# Results for point defects in crystals that contain hafnium: outward shift of the neighbours and maximum shift of a host atom

The table lists outward shift of the neighbours and maximum shift of a host atom for 6 point defects in crystals that contain hafnium, calculated with PET-OMat-S in UPET 0.3.1.

| crystal | crystal structure | defect | mean outward shift of neighbours (Å) | max. shift of a host atom (Å) |
|---|---|---|---|---|
| ZrHfN2 | P-6m2 | Zr vacancy, cell of 35 atoms | 0.104 | 0.110 |
| HfTi2N3 | I4/mmm | N vacancy (next to 1 Hf and 5 Ti), cell of 29 atoms | 0.092 | 0.106 |
| HfOs | R-3m | Hf-on-Os antisite, +2% biaxial strain in the (111) plane, cell of 32 atoms | 0.058 | 0.058 |
| Hf3TiN4 | C2/m | Hf vacancy (site 3 of 4), cell of 47 atoms | 0.050 | 0.139 |
| HfSi2 | Cmcm | Si vacancy (next to 6 Hf and 2 Si), cell of 29 atoms | -0.053 | 0.307 |
| Hf2TiVO8 | Cmm2 | V-on-Hf antisite (site 2 of 2), cell of 24 atoms | -0.082 | 0.099 |

Knowing the maximum shift of a host atom of a crystal in this set says little about its outward shift of the neighbours. Separating the table into crystals that contain nitrogen and those that do not gives mean outward shifts of the neighbours of 0.082 Å for the 3 in the first group and -0.026 Å for the rest.